# Transverse speed of sound, minimum optical phonon frequency and basal-plane thermal expansion coefficient at 300 K for a set of crystals of three elements

Calculations with PET-OMAD-S in UPET gave the transverse speed of sound, minimum optical phonon frequency and basal-plane thermal expansion coefficient at 300 K of 7 crystals of three elements, which are listed in the table.

| crystal | structure | transverse speed of sound (km/s) | min. optical phonon at Γ (cm⁻¹) | basal-plane thermal expansion coefficient at 300 K (×10⁻⁶/K) |
|---|---|---|---|---|
| Al2SbP | R-3m | 2.791 | 108 | -7 |
| TaVN2 | P-6m2 | 4.375 | 214 | 5 |
| Al4AsP3 | P3m1 | 3.794 | 64 | 2 |
| K4CdAs2 | R-3m | 1.645 | 35 | 5 |
| LiNO3 | R-3c | 3.618 | 133 | 32 |
| WMoC2 | P-3m1 | 4.517 | 166 | 7 |
| TaSiAs | P4/nmm | 3.090 | 103 | 9 |

The minimum optical phonon frequency was highest for TaVN2 and lowest for K4CdAs2, with values of 214 cm⁻¹ and 35 cm⁻¹. A higher minimum optical phonon frequency tended to go with a higher transverse speed of sound in this table. Al2SbP and Al4AsP3 did not fit this. The minimum optical phonon frequency of Al2SbP was higher (108 cm⁻¹ against 64 cm⁻¹), but its transverse speed of sound, 2.791 km/s, was lower than the 3.794 km/s of Al4AsP3.